The following table gives the band gap on the k-point mesh and lattice parameter c of 8 crystals of space group P6_3 that contain sulfur, as calculated in VASP 6.6.1 with PBE. A gap below 0.1 eV counts as zero.

```
crystal    gap on the k-point mesh (eV)  c (Å)
Nd3CrBeS7                          1.18   6.07
Sm3AlNiS7                          0.85   6.21
Er3GaNiS7                          0.82   6.15
Nd3AlFeS7                          0.56   6.29
Er3VBeS7                           0.00   6.00
Tb3GaCoS7                          0.00   6.18
Dy3GaCoS7                          0.00   6.17
Nd3AlCoS7                          0.00   6.23
```

The lattice parameter c does not follow the band gap on the k-point mesh in any clear way across this set.